The lattice parameter a and formation energy of 13 crystals of the CsCl type in this table come from TPSS calculations in VASP.

```
crystal	a (Å)	formation energy (eV/atom)
AlPt	3.0771	-0.93
RuSi	2.9215	-0.71
LiBi	3.5828	-0.40
TaRu	3.1577	-0.27
TiZn	4.3820	-0.22
BeAu	2.9497	-0.13
ZnCu	2.9160	-0.10
AlAg	3.2089	0.03
InAg	3.4509	0.04
AgSn	3.5193	0.04
CuHg	3.1874	0.14
AgPt	3.1848	0.17
IrRu	3.0799	0.60
```

Lattice parameter a ranges from 2.9160 Å for ZnCu to 4.3820 Å for TiZn. Sorting by the lattice parameter a leaves the formation energy without a clear pattern. AlPt and IrRu have nearly the same lattice parameter a, 3.0771 Å and 3.0799 Å, but their formation energy differs clearly: -0.93 eV/atom against 0.60 eV/atom.